The table below lists the density of states near the Fermi level and net spin moment per atom of 8 films with (110) faces, calculated with LDA (VWN) in FLEUR. The crystal structures used here had been relaxed beforehand with PBE.

| crystal | crystal structure | film | DOS within 0.2 eV of the Fermi level (states/eV per atom) | net moment per atom (μB) |
|---|---|---|---|---|
| MnBiSb3(110) | – | 8 Å, Bi at the surface | 0.660 | 0.7 |
| MnSb4(110) | – | 8 Å, Sb at the surface | 0.595 | 0.7 |
| FeRu(110) | CsCl type | 10.5 Å | 1.503 | 1.5 |
| MnFeNi2(110) | Pmmm | 8.3 Å | 0.882 | 1.9 |
| FeCo(110) | CsCl type | 12.1 Å | 0.748 | 2.2 |
| NiPt(110) | P4/mmm | 5.8 Å | 1.884 | 0.5 |
| Fe2NiRu(110) | P4/mmm | 4.2 Å | 1.843 | 1.7 |
| MnAlAu2(110) | Heusler | 9.0 Å | 0.496 | 1.0 |

The largest net spin moment per atom in the table, 2.2 μB, is found for FeCo(110). At the other end, NiPt(110) has the smallest net spin moment per atom, 0.5 μB. Across the table, the density of states near the Fermi level does not follow the net spin moment per atom in any obvious way. Averaged over the 4 crystals that contain iron, the net spin moment per atom is 1.8 μB. For the remaining crystals the mean is 0.7 μB.